Each row holds one of 11 point defects in crystals that contain silicon, with its maximum shift of a host atom and defect formation energy as calculated by SevenNet-l3i5 in SevenNet.

| crystal | crystal structure | defect | max. shift of a host atom (Å) | defect formation energy (eV) |
|---|---|---|---|---|
| Ge2SiN4 | Cc | N vacancy (site 2 of 4), cell of 27 atoms | 0.260 | 2.491 |
| HfSiGe2O8 | Cmmm | O vacancy (next to 2 Ge and 1 Si), cell of 23 atoms | 0.232 | 3.541 |
| PdPtSi | Amm2 | Pd-on-Si antisite (next to 4 Pd and 5 Pt), cell of 36 atoms | 0.230 | 1.787 |
| Ti3IrSi4 | Pmc2_1 | Si vacancy (site 1 of 4), cell of 31 atoms | 0.174 | 1.460 |
| Si3Ge3N8 | C2 | Ge-on-Si antisite (site 2 of 2), cell of 28 atoms | 0.094 | 2.258 |
| Ni3PtSi4 | Pm | Ni vacancy (site 3 of 3), cell of 31 atoms | 0.089 | 1.494 |
| Si2GeN4 | Pm | Si-on-Ge antisite (site 2 of 2), cell of 28 atoms | 0.082 | −2.508 |
| Si4Ge7Sn3 | I-4m2 | Ge-on-Si antisite (site 2 of 2), cell of 28 atoms | 0.061 | −0.139 |
| ZrBeSi | P6_3/mmc | Be-on-Si antisite, cell of 24 atoms | 0.060 | 1.325 |
| SiGe | Pmc2_1 | Ge-on-Si antisite (next to 3 Ge and 1 Si), cell of 24 atoms | 0.047 | −0.010 |
| TiTaSi4 | F222 | Ti-on-Ta antisite, cell of 36 atoms | 0.040 | −0.363 |

The N vacancy in Ge2SiN4 has the largest maximum shift of a host atom in the table, at 0.260 Å, and the Ti-on-Ta antisite in TiTaSi4 has the smallest, at 0.040 Å. In most cases, a crystal whose defect formation energy is higher also has a larger maximum shift of a host atom. The Ge-on-Si antisite in SiGe breaks the pattern relative to the Si-on-Ge antisite in Si2GeN4. Its defect formation energy is higher (−0.010 eV against −2.508 eV), while its maximum shift of a host atom is smaller (0.047 Å against 0.082 Å). All defects are neutral. Their energies assume that atoms are exchanged with the pure elements.